**Crystals of four elements: minimum direct gap and formation energy**

For 18 crystals of four elements, minimum direct gap and formation energy were computed with VASP 6.6.1 at the SCAN level and are collected below.

<table>
<tr><th>crystal</th><th>structure</th><th>minimum direct gap (eV)</th><th>formation energy (eV/atom)</th></tr>
<tr><td>CaZr2PbO6</td><td>P4/mmm</td><td>3.2</td><td>-3.096</td></tr>
<tr><td>InB2PN2</td><td>P3m1</td><td>0.6</td><td>-0.175</td></tr>
<tr><td>NaGeNO</td><td>R3m</td><td>0.8</td><td>-0.286</td></tr>
<tr><td>BaTa2Bi2O9</td><td>I4/mmm</td><td>2.8</td><td>-2.555</td></tr>
<tr><td>InBPN</td><td>R3m</td><td>0.3</td><td>-0.278</td></tr>
<tr><td>AlBPN</td><td>P3m1</td><td>1.8</td><td>-0.922</td></tr>
<tr><td>SrZrAl2O6</td><td>P4/mmm</td><td>2.7</td><td>-3.332</td></tr>
<tr><td>BaZr2SnO6</td><td>Amm2</td><td>3.8</td><td>-3.178</td></tr>
<tr><td>Sc2AlGaN4</td><td>I-4</td><td>3.3</td><td>-1.449</td></tr>
<tr><td>Cd4TeSe2S</td><td>Pm</td><td>0.6</td><td>-0.637</td></tr>
<tr><td>KAlSiO4</td><td>P6_3</td><td>5.3</td><td>-3.104</td></tr>
<tr><td>KYSn2O6</td><td>Amm2</td><td>3.0</td><td>-2.363</td></tr>
<tr><td>Ge2SeSO6</td><td>Pm</td><td>3.3</td><td>-1.085</td></tr>
<tr><td>SiGePbO6</td><td>P2</td><td>2.0</td><td>-1.703</td></tr>
<tr><td>Sr2ZrPbO6</td><td>Fm-3m</td><td>3.0</td><td>-2.753</td></tr>
<tr><td>Li2GaRhO4</td><td>P-3m1</td><td>1.4</td><td>-1.676</td></tr>
<tr><td>CaTiAl2O6</td><td>P4/mmm</td><td>1.0</td><td>-2.978</td></tr>
<tr><td>Mg4TiSiO8</td><td>F-43m</td><td>5.2</td><td>-3.178</td></tr>
</table>

Where the formation energy is higher, the minimum direct gap is usually smaller. For Ge2SeSO6 and CaTiAl2O6, the trend is reversed: -1.085 eV/atom against -2.978 eV/atom in formation energy, but 3.3 eV against 1.0 eV in minimum direct gap, so the minimum direct gap of Ge2SeSO6 is larger. Crystals that contain nitrogen (5 in total) have a mean formation energy of -0.622 eV/atom, against -2.434 eV/atom for the others.